For each of 18 crystals with the wurtzite structure, the effective hole mass, lattice parameter c and effective electron mass were calculated using r2SCAN as implemented in GPAW 26.7.0, and the results are collected in the following table.

| crystal | hole mass (mₑ) | c (Å) | electron mass (mₑ) |
|---|---|---|---|
| MgTe | 0.512 | 7.4553 | 0.19 |
| GaSb | 0.076 | 7.1157 | 0.05 |
| ZnTe | 0.284 | 7.0823 | 0.12 |
| SiSn | 0.128 | 6.9915 | 0.13 |
| InP | 0.207 | 6.8363 | 0.08 |
| LiBr | 1.160 | 6.7117 | 0.41 |
| ZnSe | 0.332 | 6.5546 | 0.13 |
| SiGe | 0.181 | 6.4680 | 0.28 |
| AlP | 0.460 | 6.3561 | 0.32 |
| BeSe | 0.456 | 6.0126 | 0.39 |
| BeS | 0.585 | 5.6753 | 0.42 |
| BAs | 0.280 | 5.5765 | 0.31 |
| GaN | 0.417 | 5.2251 | 0.18 |
| ZnO | 0.573 | 5.2089 | 0.19 |
| SiC | 0.689 | 5.0561 | 0.35 |
| MgO | 1.089 | 5.0370 | 0.37 |
| BeO | 1.043 | 4.3987 | 0.57 |
| BN | 0.663 | 4.2060 | 0.41 |

On the whole, the lattice parameter c tends to be smaller where the effective electron mass is larger. LiBr and ZnO depart from this trend: LiBr has the larger effective electron mass (0.41 mₑ against 0.19 mₑ), yet its lattice parameter c is larger (6.7117 Å against 5.2089 Å). A comparison of MgTe with InP gives a further counter-example. Despite its larger effective electron mass (0.19 mₑ, against 0.08 mₑ for InP), MgTe shows a lattice parameter c of 7.4553 Å, which is larger than the value of 6.8363 Å obtained for InP.